Minimum optical phonon frequency, maximum zone-centre phonon frequency without LO shift and band gap of crystals of three elements

Using SIESTA 5.4.2, the minimum optical phonon frequency, maximum zone-centre phonon frequency without LO shift and band gap were calculated at the PBEsol+D3 level for 20 crystals of three elements, and the values are summarised in the following table.

| crystal | min. optical phonon at Γ (cm⁻¹) | max. phonon at Γ, no LO shift (cm⁻¹) | band gap (eV) |
|---|---|---|---|
| BaClF (P4/nmm) | 79.76 | 287 | 5.668 |
| BaBrF (P4/nmm) | 76.05 | 275 | 5.042 |
| MgZnCl4 (C2/m) | 97.70 | 343 | 4.666 |
| Mg3PbF8 (Pm-3m) | -155.35 | 479 | 4.064 |
| BaIF (P4/nmm) | 69.13 | 253 | 4.011 |
| KPbF3 (cubic perovskite) | -136.98 | 270 | 2.684 |
| SrMgSe2 (R-3m) | 121.78 | 264 | 2.375 |
| NaAgBr2 (R-3m) | 69.70 | 181 | 2.296 |
| Mg4TeSe3 (P-43m) | 68.00 | 333 | 2.208 |
| ZnCdTe2 (R3m) | 34.89 | 189 | 0.903 |
| AlInAs2 (R3m) | 50.72 | 357 | 0.665 |
| Zn2TeSe (P3m1) | 39.72 | 235 | 0.606 |
| InAlSb2 (R3m) | 37.82 | 318 | 0.533 |
| GaBAs2 (R3m) | 79.13 | 643 | 0.475 |
| LaTeCl (P4/nmm) | 62.18 | 243 | 0.447 |
| In3AsP2 (Imm2) | 53.46 | 331 | 0.359 |
| Cd2SnO4 (Pbam) | 71.68 | 587 | 0.348 |
| InCuO2 (R-3m) | 114.20 | 659 | 0.289 |
| P2Te2Se (R-3m) | 66.99 | 331 | 0.261 |
| InCuSe2 (P-4m2) | 45.58 | 223 | 0.000 |

The largest band gap in the table is that of BaClF (5.668 eV), and the smallest is that of InCuSe2 (0.000 eV). The data show no consistent trend linking the band gap to the minimum optical phonon frequency. In the series BaClF 5.668 eV, BaBrF 5.042 eV, BaIF 4.011 eV, in which a single element is replaced by the next one down its group, the band gap decreases at each step.

In the table, imaginary phonon frequencies are given as negative values. Their presence shows that the structure is not stable in this form.